We used MACE with MACE-MPA-0 to calculate the formation energy, maximum zone-centre phonon frequency without LO shift, mean nearest-neighbour distance and minimum optical phonon frequency of 10 crystals of space group Cmmm that contain vanadium. The table shows the values.

```json
[
  {"crystal": "TaV", "formation energy (eV/atom)": 0.071, "max. phonon at Γ, no LO shift (cm⁻¹)": 174.7, "mean nearest-neighbour distance (Å)": 2.678, "min. optical phonon at Γ (cm⁻¹)": 142.08},
  {"crystal": "NbV", "formation energy (eV/atom)": 0.061, "max. phonon at Γ, no LO shift (cm⁻¹)": 192.2, "mean nearest-neighbour distance (Å)": 2.686, "min. optical phonon at Γ (cm⁻¹)": 165.94},
  {"crystal": "VBiSe4", "formation energy (eV/atom)": -0.279, "max. phonon at Γ, no LO shift (cm⁻¹)": 199.1, "mean nearest-neighbour distance (Å)": 2.543, "min. optical phonon at Γ (cm⁻¹)": -40.29},
  {"crystal": "NbVSe4", "formation energy (eV/atom)": -0.607, "max. phonon at Γ, no LO shift (cm⁻¹)": 217.2, "mean nearest-neighbour distance (Å)": 2.512, "min. optical phonon at Γ (cm⁻¹)": 22.21},
  {"crystal": "VWSe4", "formation energy (eV/atom)": -0.330, "max. phonon at Γ, no LO shift (cm⁻¹)": 230.1, "mean nearest-neighbour distance (Å)": 2.483, "min. optical phonon at Γ (cm⁻¹)": 22.35},
  {"crystal": "VSnS4", "formation energy (eV/atom)": -0.417, "max. phonon at Γ, no LO shift (cm⁻¹)": 337.7, "mean nearest-neighbour distance (Å)": 2.385, "min. optical phonon at Γ (cm⁻¹)": -90.88},
  {"crystal": "VSi", "formation energy (eV/atom)": -0.312, "max. phonon at Γ, no LO shift (cm⁻¹)": 346.7, "mean nearest-neighbour distance (Å)": 2.494, "min. optical phonon at Γ (cm⁻¹)": 19.89},
  {"crystal": "NbVS4", "formation energy (eV/atom)": -0.806, "max. phonon at Γ, no LO shift (cm⁻¹)": 349.5, "mean nearest-neighbour distance (Å)": 2.357, "min. optical phonon at Γ (cm⁻¹)": 43.14},
  {"crystal": "VW3Si8", "formation energy (eV/atom)": -0.385, "max. phonon at Γ, no LO shift (cm⁻¹)": 399.6, "mean nearest-neighbour distance (Å)": 2.585, "min. optical phonon at Γ (cm⁻¹)": 117.19},
  {"crystal": "V4AlGaB4", "formation energy (eV/atom)": -0.617, "max. phonon at Γ, no LO shift (cm⁻¹)": 872.0, "mean nearest-neighbour distance (Å)": 2.051, "min. optical phonon at Γ (cm⁻¹)": 128.82}
]
```

Where the formation energy is higher, the mean nearest-neighbour distance is usually larger too. The tendency does not hold for VWSe4 and NbVSe4. Although the formation energy of VWSe4 is higher (-0.330 eV/atom against -0.607 eV/atom), its mean nearest-neighbour distance is smaller (2.483 Å against 2.512 Å). The mean nearest-neighbour distance ranges from 2.051 Å for V4AlGaB4 to 2.686 Å for NbV.

In the table, imaginary phonon frequencies are given with a negative sign. Any structure with such a frequency is unstable in this form.